Data set of films that contain silicon with work function and surface energy

The data set covers 10 films that contain silicon. For each of them it gives the work function and surface energy, calculated with PBEsol using ABINIT 10.8.3.

```
crystal       crystal structure    film  work function (eV)  surface energy (J/m²)
BaSi2(11-20)              P-3m1  10.1 Å               3.145                   0.56
CaSi2(11-20)               R-3m   7.7 Å               3.568                   1.00
WSiC2(11-20)             P6_3mc   6.2 Å               4.859                   2.19
ZrSi(010)                  Cmcm   9.9 Å               3.249                   2.24
W2MoSi6(001)               C222  13.2 Å               4.334                   2.25
Ti2SiC(100)                Imm2   5.9 Å               4.145                   2.27
TiPtSi(010)                Pnma   3.8 Å               4.533                   2.36
WMoSi4(100)                C2/m  12.1 Å               4.607                   2.60
WSi2(001)                I4/mmm  11.7 Å               4.532                   2.82
SiC(10-10)            NiAs type   7.4 Å               6.063                   3.27
```

Sorting by surface energy brings out a trend: the work function is mostly larger where the surface energy is higher, even if not in every case. One exception is Ti2SiC(100): its surface energy is higher than that of WSiC2(11-20) (2.27 J/m² against 2.19 J/m²), yet its work function is smaller, at 4.145 eV against 4.859 eV. For the crystals that contain carbon, 3 in number, the mean work function is 5.022 eV. The rest come to 3.995 eV. At the top end of the work function range stands SiC(10-10) with 6.063 eV. The bottom end is BaSi2(11-20) with 3.145 eV.